Lattice parameter c and mean nearest-neighbour distance calculated for crystals of the NiAs type

We calculated the lattice parameter c and mean nearest-neighbour distance of 6 crystals of the NiAs type with SG4 in VASP 6.6.1. The table gives the values. No calculation was needed for the mean atomic mass, which followed from the formula.

| crystal | c (Å) | mean nearest-neighbour distance (Å) | mean atomic mass (u) |
|---|---|---|---|
| NiSn | 5.02 | 2.549 | 89 |
| RhSn | 5.69 | 2.662 | 111 |
| AuSn | 5.52 | 2.807 | 158 |
| MgTe | 6.79 | 2.944 | 76 |
| PdSn | 5.50 | 2.721 | 113 |
| CdTe | 7.01 | 3.007 | 120 |

In this set, the lattice parameter c was largest for CdTe, with 7.01 Å, and smallest for NiSn, with 5.02 Å. The mean nearest-neighbour distance and the lattice parameter c mostly rose together: crystals with a larger mean nearest-neighbour distance generally showed a larger lattice parameter c. Comparing AuSn with RhSn went against the tendency: the mean nearest-neighbour distance of AuSn was larger (2.807 Å against 2.662 Å), yet its lattice parameter c was smaller (5.52 Å against 5.69 Å).